Here are 13 crystals with the rutile structure that contain oxygen with their lattice parameter c and density of states near the Fermi level. Every value was computed with PBEsol, and the runs were done in Quantum ESPRESSO.

| crystal | c (Å) | DOS within 0.2 eV of the Fermi level (states/eV per atom) |
|---|---|---|
| NaO2 | 4.648 | 1.579 |
| AgO2 | 3.993 | 0.366 |
| AuO2 | 3.384 | 0.302 |
| SbO2 | 3.361 | 0.319 |
| PtO2 | 3.197 | 0.491 |
| MoO2 | 3.159 | 0.524 |
| IrO2 | 3.157 | 0.477 |
| RuO2 | 3.093 | 0.571 |
| RhO2 | 3.086 | 0.606 |
| CrO2 | 2.889 | 0.256 |
| NbO2 | 2.886 | 0.495 |
| TaO2 | 2.853 | 0.391 |
| MnO2 | 2.832 | 0.244 |

There is no clear link between the lattice parameter c and the density of states near the Fermi level in these results. The lattice parameter c spans from 2.832 Å for MnO2 up to 4.648 Å for NaO2.